For 9 crystals of space group F-43m, the density of states near the Fermi level and Fermi velocity were calculated with r2SCAN, using VASP, and the results are collected in the table. Lattice and atomic positions were taken from an earlier relaxation carried out with PBE. No calculation enters the mean atomic mass, which follows from the composition given by each formula.

```
crystal   mean atomic mass (u)  DOS within 0.2 eV of the Fermi level (states/eV per atom)  mean Fermi velocity (×10⁵ m/s)
Cu2AgPb                    111                                                       0.23                           11.10
AlCu2Ag                     65                                                       0.26                           12.92
CuAgPtSn                   121                                                       0.32                           10.36
AgPd2Sn                    110                                                       0.39                            9.49
NiCuAgSn                    87                                                       0.39                            8.56
GaNiCuPt                    97                                                       0.52                            5.47
NiAu2Sn                    143                                                       0.54                            6.51
TiCu2Au                     93                                                       0.80                            3.35
TiCu2Ag                     71                                                       0.83                            3.21
```

Of all crystals in the table, TiCu2Ag has the highest density of states near the Fermi level, at 0.83 states/eV per atom, and Cu2AgPb the lowest, at 0.23 states/eV per atom. Crystals with a higher density of states near the Fermi level tend to have a lower Fermi velocity. AlCu2Ag and Cu2AgPb go against this tendency: AlCu2Ag has the higher density of states near the Fermi level (0.26 states/eV per atom against 0.23 states/eV per atom), yet its Fermi velocity is higher, 12.92 ×10⁵ m/s against 11.10 ×10⁵ m/s. If only the 6 crystals that contain silver are taken, the mean density of states near the Fermi level is 0.40 states/eV per atom. For the crystals that remain it is 0.62 states/eV per atom.